For 9 point defects in crystals that contain selenium, we calculated the distance to the site's neighbours and change in volume per atom with PBEsol in Quantum ESPRESSO, and the results are collected in the table below.

| crystal | crystal structure | defect | mean distance to neighbours (Å) | change in volume (%) |
|---|---|---|---|---|
| Zn2Cd2TeSe3 | P3m1 | 25% Al | 2.554 | -1.11 |
| GaInCu2Se4 | I-4 | Ge-doped, cell of 32 atoms | 2.549 | 1.03 |
| Cd2HgSe3 | I-4m2 | Cl-doped, cell of 30 atoms | 2.792 | 1.15 |
| InCuSe2 | I-42d | 12.5% Si | 2.443 | -1.38 |
| Pb3SeS2 | I4/mmm | I-doped, cell of 30 atoms | 3.264 | 2.50 |
| Pb4Se3S | P4/mmm | 25% Au | 2.975 | -4.76 |
| Mg2Zn2Se3S | P3m1 | P-doped, cell of 32 atoms | 2.438 | 0.42 |
| Zn6SeS5 | P3m1 | P-doped, cell of 48 atoms | 2.296 | 0.00 |
| Cd4Te2SeS | R3m | Ga-doped, cell of 32 atoms | 2.586 | -0.36 |

The change in volume per atom ranges from -4.76 % for Pb4Se3S with 25% Au to 2.50 % for I-doped Pb3SeS2. Within this set, the distance to the site's neighbours shows no evident dependence on the change in volume per atom.